Crystals that contain lead: computed effective electron mass and minimum direct gap

The effective electron mass and minimum direct gap given below were computed for 9 crystals that contain lead at the PBEsol level, with Quantum ESPRESSO used for all runs. All structures were relaxed with PBE before these calculations were carried out.

```
crystal            electron mass (mₑ)  minimum direct gap (eV)
ZrTiPb2O6 (P4mm)                0.907                    2.430
LaNbPb2O6 (C2/m)                0.356                    1.977
MgPbTeSe (P3m1)                 0.377                    1.788
WPb2O5 (Pnma)                   0.774                    1.730
ZnPbTeSe (P3m1)                 0.312                    1.362
Zn5PbSe3S3 (P3m1)               0.844                    1.188
ZrPbSeO2 (P4/mmm)               0.135                    1.076
Si5PbN8 (R-3m)                  0.288                    0.929
Sr2SnPbO6 (I4/m)                0.259                    0.688
```

On the whole, minimum direct gap increases along with effective electron mass: where the effective electron mass is larger, the minimum direct gap is usually larger too. Exceptions exist, such as Zn5PbSe3S3 compared with LaNbPb2O6. The effective electron mass of Zn5PbSe3S3 (0.844 mₑ) is larger than that of LaNbPb2O6 (0.356 mₑ), but its minimum direct gap (1.188 eV) is smaller than 1.977 eV. Of all entries, ZrTiPb2O6 has the largest effective electron mass, at 0.907 mₑ, while ZrPbSeO2 has the smallest effective electron mass, at 0.135 mₑ.